# Table: mean nearest-neighbour distance, layer spacing and energy above the bulk of sheets that contain tellurium

Entries: 14 sheets that contain tellurium. Columns: mean nearest-neighbour distance, layer spacing and energy above the bulk, as calculated with rev-vdW-DF2 in VASP.

```
crystal,form,mean nearest-neighbour distance (Å),layer spacing (Å),energy above the bulk (J/m²)
MoTeS,4 layers,2.5286,6.6030,0.6
Fe2TeSe,2 layers,2.4317,6.2014,0.5
HfVTe4,2 layers,2.7693,6.6264,0.4
TiPtTe2Se2,3 layers,2.5566,6.0872,0.4
Mo4Te2SeS5,2 layers,2.4692,6.6299,0.4
Ti2Te2C,2 layers,2.3784,6.5360,0.4
GaGeBiTe4,2 layers,2.9328,13.4775,0.4
InSnBiTe4,2 layers,3.0620,13.7530,0.4
WMoTe3Se,3 layers,2.6399,6.9801,0.4
InSbTe2Se,3 layers,2.9494,9.8383,0.4
Sc2Te2Se,2 layers,2.8293,9.8546,0.4
BiSbTeSe2,2 layers,2.9226,9.7525,0.4
Bi2Te3,2 layers,3.1164,10.3096,0.4
ZrHfTe2Se2,2 layers,2.7450,6.5374,0.3
```

The mean nearest-neighbour distance ranges from 2.3784 Å for Ti2Te2C to 3.1164 Å for Bi2Te3. Crystals with a larger layer spacing mostly have a larger mean nearest-neighbour distance. Not every pair follows this. For Mo4Te2SeS5 the layer spacing is 6.6299 Å, for ZrHfTe2Se2 it is 6.5374 Å, yet the mean nearest-neighbour distance of Mo4Te2SeS5, at 2.4692 Å, is smaller than the 2.7450 Å of ZrHfTe2Se2.